Films with (11-20) faces that contain sulfur, surface energy and minimum direct gap

We ran PBEsol calculations in VASP 6.6.1 for 11 films with (11-20) faces that contain sulfur. The table gives the resulting surface energy and minimum direct gap for each of them.

| crystal | crystal structure | film | surface energy (J/m²) | minimum direct gap (eV) |
|---|---|---|---|---|
| NaYS2(11-20) | R-3m | 3.9 Å | 0.73 | 3.1 |
| CdZnS2(11-20) | R3m | 9.8 Å | 0.37 | 1.9 |
| SnPbTeS(11-20) | R3m | 8.6 Å | 0.30 | 0.9 |
| ZnBeS2(11-20) | R3m | 7.2 Å | 0.51 | 3.3 |
| Pb5Te2Se2S(11-20) | R3m | 6.6 Å | 0.48 | 0.7 |
| Mg5TeS4(11-20) | R-3m | 7.5 Å | 0.74 | 1.1 |
| MgZn2CdS4(11-20) | P3m1 | 9.8 Å | 0.45 | 2.3 |
| Zn4TeS3(11-20) | P3m1 | 3.9 Å | 0.29 | 2.9 |
| Mg2Zn3Se2S3(11-20) | R3m | 3.9 Å | 0.39 | 2.9 |
| CdSiCS(11-20) | P3m1 | 6.7 Å | 0.57 | 1.2 |
| CdPbSeS(11-20) | R3m | 8.1 Å | 0.38 | 1.6 |

Mg5TeS4(11-20) has the highest surface energy of all entries (0.74 J/m²), while Zn4TeS3(11-20) has the lowest (0.29 J/m²). The surface energy does not follow the minimum direct gap in any clear way in this set.